**Point defects in crystals that contain oxygen and their change in volume per atom, maximum gap near the Fermi level and distance to the site's neighbours**

We calculated change in volume per atom, maximum gap near the Fermi level and distance to the site's neighbours for 13 point defects in crystals that contain oxygen with PBEsol, using the unnamed plane-wave code, and put the results in the table below.

| crystal | crystal structure | defect | change in volume (%) | max. gap near the Fermi level (eV) | mean distance to neighbours (Å) |
|---|---|---|---|---|---|
| CaWO4 | I4_1/a | 25% Mg | -4.0 | 3.828 | 2.3257 |
| In2Ge2O7 | C2/m | 10% Si | -1.3 | 2.097 | 1.6417 |
| SrHfO3 | Pnma | 25% Ta | -1.1 | 3.425 | 2.0184 |
| Sc2AlGaO6 | Cm | 25% Mg | -1.0 | 2.942 | 1.9748 |
| LaY3O6 | P3m1 | Lu-doped, cell of 40 atoms | -0.3 | 4.005 | 2.1691 |
| Hf3N2O3 | Cmcm | 12.5% C | 0.5 | 2.492 | 2.1764 |
| Ta3VO10 | Pm | 10% N | 0.9 | 0.245 | 1.9760 |
| YAlO3 | R32 | 16.7% N | 2.1 | 2.810 | 2.0943 |
| TaInO4 | P2/c | 12.5% H | 2.1 | 2.972 | 2.0947 |
| MgMoO4 | C2/m | Ag-doped, cell of 24 atoms | 3.3 | 2.445 | 2.2267 |
| Mg3ZnO4 | Cmmm | Bi-doped, cell of 48 atoms | 5.2 | 2.464 | 2.3096 |
| SiO2 | I-42d | 12.5% Li | 5.8 | 5.022 | 1.8490 |
| YTaO4 | P2/c | 6.25% Se | 12.5 | 3.202 | 2.4688 |

SiO2 with 12.5% Li has the largest maximum gap near the Fermi level here, 5.022 eV. At the other end is Ta3VO10 with 10% N, with 0.245 eV. Sorting by maximum gap near the Fermi level doesn't put distance to the site's neighbours in any recognisable order here.